Density of states near the Fermi level, distance to the site's neighbours and change in volume per atom across point defects in crystals that contain molybdenum

For 9 point defects in crystals that contain molybdenum, we calculated the density of states near the Fermi level, distance to the site's neighbours and change in volume per atom. The calculations used r2SCAN and were carried out in GPAW.

\begin{tabular}{lrrrrr}
\hline
crystal & crystal structure & defect & DOS within 0.4 eV of the Fermi level (states/eV per atom) & mean distance to neighbours (Å) & change in volume (\%) \\
\hline
WMo2 & CdI2 type & 25\% Zr & 0.497 & 2.79 & 2.38 \\
NbMoC2 & P-3m1 & 25\% Ta & 0.596 & 2.26 & -0.01 \\
NbMo & CsCl type & 25\% Hf & 0.974 & 2.81 & 1.78 \\
NbMo2 & P-3m1 & 25\% Ta & 0.549 & 2.78 & 0.11 \\
ZrMo2 & cubic Laves & 25\% Nb & 0.740 & 2.72 & 2.43 \\
WMo & CsCl type & 25\% Nb & 0.473 & 2.75 & 1.31 \\
ReMo3 & P4/mmm & 16.7\% Ta & 0.655 & 2.73 & 1.58 \\
NbMoCN & P3m1 & 25\% Sb & 0.421 & 2.30 & 5.07 \\
W5Mo & Cmmm & 20\% Ta & 0.422 & 2.79 & 1.84 \\
\hline
\end{tabular}

Knowing the density of states near the Fermi level of a crystal here says little about its change in volume per atom. The density of states near the Fermi level spans a range from 0.421 states/eV per atom for NbMoCN with 25% Sb to 0.974 states/eV per atom for NbMo with 25% Hf.